Let's look at 8 crystals that contain iron. We use VASP with PBE to calculate their maximum atomic spin moment and formation energy, and the table sums them up.

\begin{tabular}{lrr}
\hline
crystal & max. spin moment of an atom (μB) & formation energy (eV/atom) \\
\hline
Fe3Co4Pd5 (Pmmm) & 3.1 & -0.006 \\
Fe4Ni3PdPt4 (P1) & 3.0 & -0.138 \\
VMn3Fe4Co4Si4 (P-43m) & 2.8 & -0.433 \\
Al7Fe6Au13 (R-3) & 2.7 & -0.115 \\
TlFe3Se3 (P6\_3/m) & 2.0 & -0.288 \\
La6Fe6P17 (I-43m) & 0.8 & -0.775 \\
La7ZnFe2 (P4/mbm) & 0.3 & 0.003 \\
Hf9FeMo4 (P6\_3/mmc) & 0.0 & -0.135 \\
\hline
\end{tabular}

Sorting by formation energy doesn't sort the crystals by maximum atomic spin moment in any clear way.